For 7 crystals that contain caesium, the band gaps were calculated with r2SCAN+D3(BJ) in GPAW 26.7.0. The values are collected in the following table. Structural relaxation preceded these calculations and was performed with PBE. Unlike the other columns, the mean atomic mass is obtained from the formula rather than from the calculations.

```json
[
  {"crystal": "Cs2GePbI6", "structure": "P4/mmm", "band gap (eV)": 0.96, "mean atomic mass (u)": 130.71},
  {"crystal": "Cs2InAuBr6", "structure": "Fm-3m", "band gap (eV)": 0.00, "mean atomic mass (u)": 105.70},
  {"crystal": "Cs2InAgBr6", "structure": "Fm-3m", "band gap (eV)": 0.70, "mean atomic mass (u)": 96.79},
  {"crystal": "Cs2InCuBr6", "structure": "Fm-3m", "band gap (eV)": 0.00, "mean atomic mass (u)": 92.36},
  {"crystal": "CsPbF3", "structure": "I4/mcm", "band gap (eV)": 3.49, "mean atomic mass (u)": 79.42},
  {"crystal": "CsPbF3", "structure": "cubic perovskite", "band gap (eV)": 3.29, "mean atomic mass (u)": 79.42},
  {"crystal": "Cs2CuF6", "structure": "Fm-3m", "band gap (eV)": 0.00, "mean atomic mass (u)": 49.26}
]
```

Within this set, the band gap does not follow the mean atomic mass in any clear way. Of the crystals in the table, 3 contain lead. Their mean band gap is 2.58 eV, against 0.17 eV for the others.